This table covers 14 magnesium-doped crystals. Their change in volume per atom, substitution energy and distance to the site's neighbours were calculated with HSE06 using the unnamed plane-wave code.

| crystal | crystal structure | defect | change in volume (%) | substitution energy (eV) | mean distance to neighbours (Å) |
|---|---|---|---|---|---|
| InPd3 | I4/mmm | Mg-doped, cell of 32 atoms | -0.5 | 0.17 | 2.8158 |
| WSi2 | I4/mmm | Mg-doped, cell of 48 atoms | 0.8 | 3.65 | 2.6615 |
| CoSi2 | fluorite | Mg-doped, cell of 24 atoms | 2.2 | 1.64 | 2.4114 |
| InNi3Sn2 | P6/mmm | Mg-doped, cell of 36 atoms | -0.3 | -0.01 | 2.6534 |
| In2SnBi2 | C2/m | Mg-doped, cell of 30 atoms | -0.1 | -0.19 | 3.0688 |
| ZnTe | wurtzite | Mg-doped, cell of 36 atoms | 0.9 | -0.77 | 2.7644 |
| ZrAg5 | P4/mmm | Mg-doped, cell of 24 atoms | 0.4 | -0.25 | 3.0093 |
| TiSi2 | Fddd | Mg-doped, cell of 36 atoms | 1.1 | 3.33 | 2.7532 |
| PbTe | rock salt | Mg-doped, cell of 32 atoms | -1.4 | -0.73 | 3.0939 |
| MnB2 | P6/mmm | Mg-doped, cell of 24 atoms | 2.0 | 0.69 | 2.3659 |
| Pd5GeSn | P4/mmm | Mg-doped, cell of 28 atoms | -0.5 | -0.09 | 2.8309 |
| LiO | P6_3/mmc | Mg-doped, cell of 32 atoms | 2.9 | 1.14 | 1.9940 |
| Mn2Al | I4/mmm | Mg-doped, cell of 27 atoms | 2.9 | -0.07 | 2.5042 |
| In2Pt | antifluorite | Mg-doped, cell of 24 atoms | -0.4 | -0.29 | 2.7769 |

Mg-doped PbTe shows the largest distance to the site's neighbours in the table (3.0939 Å), while Mg-doped LiO shows the smallest (1.9940 Å). Crystals with a larger distance to the site's neighbours tend to have a smaller change in volume per atom. Mg-doped In2SnBi2 runs against this tendency: its distance to the site's neighbours of 3.0688 Å is larger than that of Mg-doped InPd3 (2.8158 Å), yet its change in volume per atom, -0.1 %, is larger than the -0.5 % of Mg-doped InPd3.